## Density, formation energy, volume per atom and effective electron mass of crystals of space group Cm

This table holds calculated values of density, formation energy, volume per atom and effective electron mass for 17 crystals of space group Cm. The calculations used PBEsol and were run in VASP.

| crystal | density (g/cm³) | formation energy (eV/atom) | volume per atom (Å³) | electron mass (mₑ) |
|---|---|---|---|---|
| Al2In3SbAs4 | 5.013 | -0.23 | 27.16 | 0.03 |
| AlGa4InAs5P | 4.939 | -0.32 | 23.15 | 0.04 |
| NaGaHg2Se3S | 5.923 | -0.51 | 26.73 | 0.06 |
| Al3Ga2InAs6 | 4.591 | -0.33 | 23.65 | 0.06 |
| Zn3CdTe4 | 5.778 | -0.38 | 29.42 | 0.08 |
| Al3InSb3As | 4.588 | -0.14 | 28.77 | 0.08 |
| Cd5SeS4 | 5.018 | -0.60 | 25.46 | 0.10 |
| Mg2ZnAl3Sb3Te3 | 4.295 | -0.36 | 30.38 | 0.10 |
| Mg2ZnHgSe4 | 5.062 | -0.80 | 25.85 | 0.10 |
| Mg2Zn2Te3S | 4.431 | -0.69 | 27.84 | 0.16 |
| Al2Ga2InN5 | 5.364 | -0.82 | 11.71 | 0.20 |
| B3AsP2 | 3.839 | -0.28 | 12.20 | 0.34 |
| BaSr3Sn2O8 | 5.974 | -2.50 | 15.20 | 0.40 |
| Al2SiGeO7 | 3.833 | -2.64 | 10.50 | 0.44 |
| Al3B3PN5 | 2.870 | -0.79 | 10.34 | 0.48 |
| Zr3Hf3N4O6 | 7.188 | -2.82 | 13.88 | 0.99 |
| MgTi2ZnO6 | 4.064 | -2.70 | 11.50 | 1.51 |

In most pairs of crystals, the one with the higher formation energy has the smaller effective electron mass. B3AsP2 and NaGaHg2Se3S go against this tendency. B3AsP2 has the higher formation energy (-0.28 eV/atom against -0.51 eV/atom), yet its effective electron mass, 0.34 mₑ, is larger than that of NaGaHg2Se3S, 0.06 mₑ. The 4 crystals that contain oxygen have a mean formation energy of -2.67 eV/atom, the others one of -0.48 eV/atom. Al3InSb3As reaches the highest formation energy in the table (-0.14 eV/atom), while Zr3Hf3N4O6 has the lowest (-2.82 eV/atom).